Here we summarize RPBE calculations in VASP 6.6.1 of the lattice parameters a for 11 crystals with the rock-salt structure. The column with the mean atomic mass needs no calculation, since it follows from the formula.

```
crystal  a (Å)  mean atomic mass (u)
PbSe     6.295                   143
GaBi     6.062                   139
CaSe     6.046                    60
NaCl     5.845                    29
CaS      5.792                    36
InP      5.584                    73
PtSb     5.577                   158
WGe      5.189                   128
CaO      4.896                    28
ZrN      4.620                    53
HfN      4.561                    96
```

- In this table, PbSe has the largest lattice parameter a, at 6.295 Å, and HfN the smallest, at 4.561 Å.
- We see no clear trend linking the lattice parameter a to the mean atomic mass in this set.
- Along CaO 4.896 Å, CaS 5.792 Å, CaSe 6.046 Å, where one element moves down its group and the rest stays the same, the lattice parameter a goes up at every step.